I computed the energy above the bulk, layer spacing and ionisation energy of 7 sheets that contain titanium at the rev-vdW-DF2 level with VASP, and the table below summarizes the values.

```
crystal,form,energy above the bulk (J/m²),layer spacing (Å),ionisation energy (eV)
ZrHf2TiSe8,2 layers,0.350,6.13,5.544
TiGeO3,2 layers,0.185,6.56,5.550
TiMnI6,2 layers,0.250,6.56,5.666
ZrTi2Sn2Se10,2 layers,0.328,6.12,5.701
Hf2TiS6,2 layers,0.350,5.79,6.302
TiS2,4 layers,0.405,6.07,6.424
Hf4TiSnS12,2 layers,0.330,5.84,6.529
```

The energy above the bulk ranges from 0.185 J/m² for TiGeO3 to 0.405 J/m² for TiS2. In general, the layer spacing is smaller where the energy above the bulk is higher, though not in every case. This does not hold for ZrHf2TiSe8 and Hf4TiSnS12. Although the energy above the bulk of ZrHf2TiSe8 is higher (0.350 J/m² compared with 0.330 J/m²), its layer spacing of 6.13 Å is larger than the 5.84 Å of Hf4TiSnS12. I find a mean energy above the bulk of 0.362 J/m² for the 3 crystals that contain sulfur, and 0.278 J/m² for the rest.